### Calculated volume per atom and minimum direct gap of crystals that contain magnesium

We begin with a table of 11 crystals that contain magnesium and their volume per atom and minimum direct gap. The values come from calculations with LAK, carried out in VASP.

```
crystal	structure	volume per atom (Å³)	minimum direct gap (eV)
KMgBi	P4/nmm	34.54	0.55
MgGeN2	P3m1	12.20	0.76
MgHgTeSe	Pmm2	32.44	0.80
MgZn3Te4	Pmm2	31.24	1.99
MgSiO3	Cm	10.30	2.20
MgZn3Se4	Pmm2	24.48	2.44
MgHfAl2O6	P4/mmm	9.54	3.73
Mg2TiGeO6	R3	10.13	3.82
MgH2	Pa-3	9.15	4.15
Mg4SiSnO8	F-43m	10.42	4.24
Mg2As2O7	C2/m	11.96	4.30
```

The minimum direct gap and the volume per atom tend to move in opposite directions: where the minimum direct gap is larger, the volume per atom is mostly smaller. We should not read too much into this tendency. For Mg2As2O7 the minimum direct gap is 4.30 eV and for MgHfAl2O6 it is 3.73 eV, so Mg2As2O7 has the larger minimum direct gap. Its volume per atom, however, is larger, at 11.96 Å³ against 9.54 Å³. If we take the 5 crystals that contain oxygen, their mean volume per atom is 10.47 Å³. For the remaining crystals it is 24.01 Å³.